Below are 8 films that contain nickel with their surface energy, mean nearest-neighbour distance and work function. I computed every value in the unnamed code at the LDA level.

| crystal | crystal structure | film | surface energy (J/m²) | mean nearest-neighbour distance (Å) | work function (eV) |
|---|---|---|---|---|---|
| NiAuSn8(010) | C222 | 17.1 Å | 0.52 | 2.6656 | 4.3 |
| Ni3Sn2Sb2(001) | C2/m | 10.1 Å | 0.92 | 2.4975 | 4.5 |
| NiCu(110) | P4/mmm | 13.8 Å | 2.52 | 2.4145 | 5.3 |
| NiPdGe2(010) | Pmc2_1 | 17.8 Å | 1.84 | 2.3691 | 4.6 |
| NiSiAs(110) | half-Heusler | 9.9 Å | 0.85 | 2.3320 | 5.0 |
| Co2Ni2Pd(110) | I4mm | 3.5 Å | 2.60 | 2.3207 | 5.3 |
| Ni2SiGe(100) | P2_1 | 18.2 Å | 0.80 | 2.3196 | 4.8 |
| TiCoNiSi6(100) | I4mm | 3.6 Å | 1.69 | 2.3131 | 4.9 |

Of all the crystals here, Co2Ni2Pd(110) has the highest surface energy (2.60 J/m²) and NiAuSn8(010) the lowest surface energy (0.52 J/m²). Most crystals with a higher surface energy also come out with a larger work function. Against this tendency, the work function of NiPdGe2(010) (4.6 eV) is smaller than that of NiSiAs(110) (5.0 eV), although NiPdGe2(010) has a higher surface energy (1.84 J/m² against 0.85 J/m²).